## Computed elastic constant C13, product of resistivity and mean free path and formation energy of crystals that contain nickel

I calculated the elastic constant C13, product of resistivity and mean free path and formation energy of 12 crystals that contain nickel with PBEsol in VASP 6.6.1, and the results are in the table below.

```
crystal,C13 (GPa),resistivity × mean free path (×10⁻¹⁶ Ω m²),formation energy (eV/atom)
Al3NiPtRh (P4mm),179,12.2,-0.8954
Al3NiPt (P3m1),92,15.7,-0.8020
TaAl3Ni2 (P4/mmm),140,12.7,-0.5422
Al3NiCu (P3m1),59,14.3,-0.4362
Ti3Ni2Mo (P4/mmm),119,8.4,-0.3044
In4NiAg (P4/mmm),60,10.9,-0.0943
NiIr3 (P4/mmm),250,4.9,0.0233
FeCoNi (P3m1),113,6.6,0.0365
NiPt2Ru (P4/mmm),216,4.7,0.0563
CoNiCu (I4mm),168,6.8,0.0645
NiCu2Ag (P-3m1),100,8.1,0.1294
NiCuRu (I4mm),192,6.0,0.1771
```

Crystals with a higher elastic constant C13 mostly have a smaller product of resistivity and mean free path. This does not hold for Al3NiPtRh and FeCoNi. Although Al3NiPtRh has a higher elastic constant C13, 179 GPa against 113 GPa, its product of resistivity and mean free path of 12.2 ×10⁻¹⁶ Ω m² is larger than the 6.6 ×10⁻¹⁶ Ω m² of FeCoNi. The same happens with TaAl3Ni2 and NiCu2Ag. Although TaAl3Ni2 has a higher elastic constant C13 than NiCu2Ag (140 GPa versus 100 GPa), it has a product of resistivity and mean free path of 12.7 ×10⁻¹⁶ Ω m², which is larger than the 8.1 ×10⁻¹⁶ Ω m² found for NiCu2Ag. The elastic constant C13 ranges from 59 GPa for Al3NiCu to 250 GPa for NiIr3.